**Table of band gap and ionisation energy for films with (110) faces**

For 7 films with (110) faces we calculated band gap and ionisation energy with PBEsol, using Quantum ESPRESSO, and collected the results in the table.

| crystal | crystal structure | film | band gap (eV) | ionisation energy (eV) |
|---|---|---|---|---|
| SiGe(110) | zinc blende | 15.7 Å, H-capped | 0.8 | 4.40 |
| PbS(110) | rock salt | 8.3 Å | 1.2 | 4.63 |
| AlSb(110) | – | 9 Å, Sb at the surface | 0.7 | 4.90 |
| AgCl(110) | – | 10 Å, Ag at the surface | 0.8 | 5.46 |
| Li2GeO3(110) | Cmc2_1 | 4.8 Å | 3.5 | 5.94 |
| LiAgCl2(110) | – | 7 Å, Ag at the surface | 2.0 | 6.07 |
| NbGaO4(110) | C2/m | 7.2 Å | 3.6 | 7.37 |

Crystals with a larger band gap mostly have a higher ionisation energy as well. The tendency does not hold for SiGe(110) and AlSb(110). The band gap of SiGe(110) is larger, at 0.8 eV against 0.7 eV, but its ionisation energy is lower: 4.40 eV against 4.90 eV. The band gap ranges from 0.7 eV for AlSb(110) up to 3.6 eV for NbGaO4(110).